Mean nearest-neighbour distance, work function, band gap and surface energy of films that contain arsenic

For 7 films that contain arsenic, the mean nearest-neighbour distance, work function, band gap and surface energy were calculated with PBEsol in VASP and are given in the table.

<table>
<tr><th>crystal</th><th>crystal structure</th><th>film</th><th>mean nearest-neighbour distance (Å)</th><th>work function (eV)</th><th>band gap (eV)</th><th>surface energy (J/m²)</th></tr>
<tr><td>GaIn2Sb2As(010)</td><td>Imm2</td><td>5.7 Å</td><td>2.7968</td><td>4.92</td><td>0.000</td><td>0.3</td></tr>
<tr><td>NiRhAs(100)</td><td>P4/nmm</td><td>3.6 Å</td><td>2.3887</td><td>4.88</td><td>0.000</td><td>1.6</td></tr>
<tr><td>RuAs2(100)</td><td>Pnnm</td><td>10.9 Å</td><td>2.3934</td><td>4.82</td><td>0.000</td><td>2.3</td></tr>
<tr><td>In2AgAsSe2(100)</td><td>I-4m2</td><td>8.5 Å</td><td>2.5793</td><td>4.69</td><td>0.000</td><td>0.4</td></tr>
<tr><td>WAs(110)</td><td>I4_1md</td><td>3.5 Å</td><td>2.4863</td><td>4.54</td><td>0.000</td><td>1.6</td></tr>
<tr><td>SbAs(11-20)</td><td>R3m</td><td>18.3 Å</td><td>2.6610</td><td>4.50</td><td>0.000</td><td>0.6</td></tr>
<tr><td>In3Sb2As(11-20)</td><td>P-3m1</td><td>6.2 Å</td><td>2.8696</td><td>4.26</td><td>0.000</td><td>0.6</td></tr>
</table>

A higher surface energy mostly goes with a smaller mean nearest-neighbour distance in this table. The tendency does not hold for In3Sb2As(11-20) and In2AgAsSe2(100). Although In3Sb2As(11-20) has a higher surface energy, 0.6 J/m² against 0.4 J/m², its mean nearest-neighbour distance of 2.8696 Å is larger than the 2.5793 Å of In2AgAsSe2(100).